**Calculated distance to the site's neighbours and change in volume per atom for point defects in crystals that contain titanium**

Calculations with PBE in ABINIT 10.8.3 gave the distance to the site's neighbours and change in volume per atom of 8 point defects in crystals that contain titanium, which are collected in the table.

```
crystal    crystal structure                                            defect  mean distance to neighbours (Å)  change in volume (%)
PbTiO3                  P4mm  16.7% N, +0.5% biaxial strain in the (001) plane                           1.8676                -2.249
TiSi5C6                 P3m1                                             20% P                           1.8719                -0.512
Ti2CN                   R-3m                                             25% O                           2.1998                 0.442
TiC                rock salt                        Zr-doped, cell of 32 atoms                           2.2391                 1.897
Ba2ZrTiO6              Fm-3m                                           16.7% N                           2.1248                 2.099
LiTi2Ag                 P4mm                                            25% Hf                           3.0142                 4.144
ZrTiVN3                P-3m1                                           16.7% S                           2.6554                 8.543
TiSiO4                Pmn2_1                                          12.5% As                           2.5232                11.548
```

The change in volume per atom ranges from -2.249 % for PbTiO3 with 16.7% N to 11.548 % for TiSiO4 with 12.5% As. The data show that a larger distance to the site's neighbours is usually found alongside a larger change in volume per atom. An exception is found in TiSiO4 with 12.5% As and LiTi2Ag with 25% Hf: the change in volume per atom of TiSiO4 with 12.5% As is larger (11.548 % against 4.144 %), but its distance to the site's neighbours of 2.5232 Å is smaller than the 3.0142 Å of LiTi2Ag with 25% Hf. A mean change in volume per atom of 0.609 % is found for the 3 crystals that contain carbon, and one of 4.817 % for the others.